**Crystals that contain lithium: refractive index and band gap**

This table holds calculated refractive index and band gap for 11 crystals that contain lithium. The calculations used PBEsol and were run in Quantum ESPRESSO 7.5. Before these calculations, all structures had been relaxed with PBE. Mean atomic masses are given from the formula and are not calculation results.

| crystal | structure | mean atomic mass (u) | long-wavelength refractive index | band gap (eV) |
|---|---|---|---|---|
| LiI | wurtzite | 66.9 | 1.787 | 4.21 |
| Li2HfF6 | P-31m | 34.0 | 1.507 | 7.64 |
| Li2ZrF6 | P-31m | 24.3 | 1.531 | 6.68 |
| NaLi3F4 | Pm-3m | 15.0 | 1.416 | 7.46 |
| Na3LiF4 | Pm-3m | 19.0 | 1.385 | 6.29 |
| LiF | rock salt | 13.0 | 1.438 | 8.70 |
| Li4SeS | P4/mmm | 23.1 | 2.045 | 2.82 |
| Li2Se | antifluorite | 31.0 | 2.099 | 2.84 |
| NaLiPtH4 | I-4m2 | 32.7 | 2.003 | 2.09 |
| Li2S | antifluorite | 15.3 | 1.987 | 3.22 |
| Li2PtH4 | I4/mmm | 30.4 | 2.194 | 1.80 |

Of all crystals listed, Li2PtH4 has the highest refractive index (2.194) and Na3LiF4 the lowest (1.385). Where the band gap is larger, the refractive index is mostly lower. An exception: Li2HfF6 has a larger band gap than Na3LiF4 (7.64 eV against 6.29 eV), yet its refractive index of 1.507 is higher than the 1.385 of Na3LiF4. Of the crystals listed, 5 contain fluorine. Their mean refractive index is 1.455, against 2.019 for the others.